**Calculated maximum zone-centre phonon frequency without LO shift, density and transverse speed of sound for crystals of four elements**

We calculate the maximum zone-centre phonon frequency without LO shift, density and transverse speed of sound of 16 crystals of four elements with PET-MAD-S 1.6, using UPET, and collect the results below.

```
crystal,structure,"max. phonon at Γ, no LO shift (cm⁻¹)",density (g/cm³),transverse speed of sound (km/s)
Si3Ge2PbC2,Cmm2,747.7,5.62,2.946
NaBiTeSe,R3m,152.2,6.06,1.750
BaScGeF,P4/nmm,268.8,4.44,2.274
Hf3Ti2NbN6,Amm2,628.0,10.22,3.546
MgAl2AgAu2,P-3m1,264.3,9.51,1.850
Cd4TeSe2S,Pm,249.8,5.41,1.585
AlInSbN,P3m1,678.1,5.34,2.398
TaWMo2As4,Pmm2,285.0,10.79,3.254
NaInICl,P4/mmm,173.1,3.62,1.359
Ca3Ag3AsP2,P-6,250.5,5.25,2.792
MgZrAlIr,F-43m,329.7,8.28,2.677
Na2Be2SbAs,P-6m2,604.3,3.45,2.908
Al2BSbP2,P3m1,662.3,3.46,3.894
Li4PbSe2I2,P4/mmm,416.7,4.29,1.680
WMoSi2Ge2,P4mm,375.7,9.41,4.072
CuAgAu2Sn2,Immm,146.2,11.52,1.396
```

WMoSi2Ge2 has the highest transverse speed of sound in the table, at 4.072 km/s, and NaInICl the lowest, at 1.359 km/s. The transverse speed of sound and the maximum zone-centre phonon frequency without LO shift mostly increase together across the table. Compare Ca3Ag3AsP2 and Li4PbSe2I2. The transverse speed of sound of Ca3Ag3AsP2 is higher, 2.792 km/s against 1.680 km/s, yet its maximum zone-centre phonon frequency without LO shift of 250.5 cm⁻¹ is lower than the 416.7 cm⁻¹ of Li4PbSe2I2. The 3 crystals that contain selenium have a mean transverse speed of sound of 1.672 km/s, the others 2.720 km/s.